This memo covers 10 crystals that contain oxygen. Their band gaps were calculated with CP2K using PBEsol, and the results are tabulated below. Relaxed structures from r2SCAN served as the starting point for these calculations. The mean atomic mass column comes from the formula alone and involves no calculation.

```
crystal             band gap (eV)  mean atomic mass (u)
Li4TiCO6 (C2)                 4.2                    15
ZrHfO4 (Cmmm)                 3.5                    56
Ca3WO6 (Fm-3m)                2.8                    40
Lu2Zr2O7 (Fd-3m)              2.2                    59
Sr2HfTiO6 (P4/mmm)            1.8                    50
SiGe2SnO8 (Cmmm)              1.7                    35
BaSrCo2O6 (P-6m2)             0.0                    44
HfCdCu2O4 (I4mm)              0.0                    60
V4GaO8 (F-43m)                0.0                    31
Ca3Ru2O7 (I4/mmm)             0.0                    36
```

Comparing mean atomic mass with band gap across the table shows no obvious pattern.